**Shear modulus and minimum optical phonon frequency in a set of crystals of three elements**

For 10 crystals of three elements the calculated shear modulus and minimum optical phonon frequency are given below. The calculations used PBEsol and were run in the unnamed plane-wave code.

| crystal | structure | shear modulus (GPa) | min. optical phonon at Γ (cm⁻¹) |
|---|---|---|---|
| MgNb2O6 | C2/m | 46.70 | -75 |
| GaInTe2 | I4/mcm | 18.36 | -41 |
| Ca5Br8Cl2 | P4/n | 16.42 | 37 |
| Ga6As5P | P3m1 | 44.27 | 38 |
| TiNb2N3 | C2/m | 161.99 | 57 |
| Ba2SrO3 | Cmcm | 33.77 | 87 |
| AlGaIr2 | P4/mmm | 67.23 | 91 |
| TiAl4Mo | C2/m | 83.79 | 128 |
| VFeRu2 | Heusler | 108.47 | 202 |
| VWN2 | P-3m1 | 245.79 | 210 |

Broadly, a higher shear modulus comes with a higher minimum optical phonon frequency in this table, although the pattern is not strict. MgNb2O6 and Ca5Br8Cl2 go against this tendency. MgNb2O6 has the higher shear modulus (46.70 GPa against 16.42 GPa), yet its minimum optical phonon frequency is lower (-75 cm⁻¹ against 37 cm⁻¹). The same kind of departure appears for TiNb2N3 and AlGaIr2. Here TiNb2N3 reaches a higher shear modulus, 161.99 GPa as opposed to 67.23 GPa, and still its minimum optical phonon frequency is lower, at 57 cm⁻¹ compared with 91 cm⁻¹ for AlGaIr2. The highest minimum optical phonon frequency in the table belongs to VWN2 (210 cm⁻¹), the lowest to MgNb2O6 (-75 cm⁻¹).

When the table shows a phonon frequency below zero, it should be read as imaginary. That points to a structure that is not stable as it stands in this form.